Exercise on crystals of space group P-3m1: volume per atom, minimum direct gap and density

The table below lists the volume per atom, minimum direct gap and density of 19 crystals of space group P-3m1, all calculated with LDA in GPAW.

```
crystal	volume per atom (Å³)	minimum direct gap (eV)	density (g/cm³)
CdPb2Se3	25.3	0.296	8.34
CaZn2As2	19.6	0.448	5.44
SiGe	20.9	0.612	4.00
Si3Ge	20.3	0.629	3.21
Zn2Al2S5	16.6	0.657	3.84
Ca3Sb2	30.6	0.834	3.94
CaZn2P2	17.9	1.020	4.33
SnSeS	23.0	1.048	5.54
HfSeS	22.0	1.345	7.27
BaCa2Bi2	38.0	1.347	5.56
CaMg2As2	22.1	1.692	3.58
Y2InN3	13.3	1.891	6.98
Sc2GaN3	10.3	1.962	5.42
AlGaCu2O4	10.2	2.217	5.83
CaMg2P2	20.5	2.366	2.44
LaLuSc2O6	13.5	3.012	6.17
HC	6.1	3.418	1.78
Mg2ZnO3	9.1	3.433	4.92
BeSe	17.5	4.154	4.18
```

Sorting the crystals by density does not bring any order into the minimum direct gap. No crystal in the table exceeds CdPb2Se3 in density (8.34 g/cm³), and none falls below HC (1.78 g/cm³). The 4 crystals that contain selenium have a mean density of 6.33 g/cm³, the others one of 4.50 g/cm³.